Crystals of space group R-3m that contain nitrogen: calculated density of states near the Fermi level, formation energy and density

The following table contains calculated values of the density of states near the Fermi level, formation energy and density for 11 crystals of space group R-3m that contain nitrogen. The calculations were performed in Quantum ESPRESSO with PBEsol. Unlike the other columns, the mean atomic mass derives from the chemical formula alone.

| crystal | mean atomic mass (u) | DOS within 0.2 eV of the Fermi level (states/eV per atom) | formation energy (eV/atom) | density (g/cm³) |
|---|---|---|---|---|
| ZrTi4N5 | 35.27 | 0.4 | -1.9299 | 6.0 |
| Zr4C3N | 51.87 | 0.2 | -1.2250 | 6.9 |
| Zr4TiN5 | 48.28 | 0.3 | -1.9420 | 7.1 |
| Zn2InN | 64.90 | 0.3 | 0.1641 | 7.3 |
| HfTi2Nb2N5 | 53.01 | 0.4 | -1.6512 | 8.6 |
| NbMoN2 | 54.22 | 0.6 | -0.7246 | 8.9 |
| Pb2IN | 138.83 | 0.2 | 0.0611 | 9.3 |
| Hf2Ti3N5 | 57.06 | 0.4 | -1.9302 | 9.3 |
| Zr3Hf2N5 | 70.07 | 0.3 | -1.9714 | 10.0 |
| Zr2Hf2CN3 | 74.18 | 0.3 | -1.7313 | 10.4 |
| ZrWN2 | 75.77 | 0.5 | -1.0061 | 11.7 |

The data indicate that density and mean atomic mass tend to increase together. A higher density is mostly accompanied by a higher mean atomic mass. One exception is NbMoN2, compared with Zn2InN. Although the density of NbMoN2 is higher (8.9 g/cm³ against 7.3 g/cm³), its mean atomic mass (54.22 u) is lower than that of Zn2InN (64.90 u). Although the atoms of Zn2InN are heavier, its density is lower than that of NbMoN2. This follows from the larger volume per atom: 14.7 Å³ for Zn2InN and 10.2 Å³ for NbMoN2.